The table lists the density of states near the Fermi level, degree of spin polarisation near the Fermi level and maximum atomic spin moment of 10 crystals of space group Fm-3m, calculated with r2SCAN+rVV10 in VASP. All structures had first been relaxed, using PBEsol. The formula alone fixes the mean atomic mass, so it is not a result of the calculations.

\begin{tabular}{lrrrr}
\hline
crystal & mean atomic mass (u) & DOS within 0.2 eV of the Fermi level (states/eV per atom) & degree of spin polarisation (\%) & max. spin moment of an atom (μB) \\
\hline
K2LiMnF6 & 25.41 & 0.4 & 100 & 3.743 \\
Cs2IrCl6 & 74.53 & 0.7 & 99 & 0.629 \\
Sr2FeMoSe6 & 80.09 & 0.7 & 10 & 3.382 \\
Fe3Sn & 71.56 & 0.8 & 58 & 2.721 \\
Sr2FeMoO6 & 42.30 & 0.2 & 100 & 3.911 \\
AlFe3 & 48.63 & 0.9 & 61 & 2.496 \\
La2AlFeSe6 & 83.45 & 0.5 & 35 & 3.244 \\
Cs2LiMnF6 & 44.17 & 0.5 & 100 & 3.760 \\
Ba2FeWO6 & 61.03 & 0.2 & 100 & 3.816 \\
V2SnPbO6 & 52.38 & 0.3 & 100 & 1.063 \\
\hline
\end{tabular}

The mean degree of spin polarisation near the Fermi level is 61 % among the 6 crystals that contain iron and 100 % among the rest. Crystals with a higher mean atomic mass mostly have a lower degree of spin polarisation near the Fermi level. One exception is Ba2FeWO6. Its mean atomic mass is higher than that of AlFe3, 61.03 u against 48.63 u, but its degree of spin polarisation near the Fermi level is higher, 100 % against 61 %. Whether each of these crystals can actually be made is not shown by such calculations, and some are known only on paper.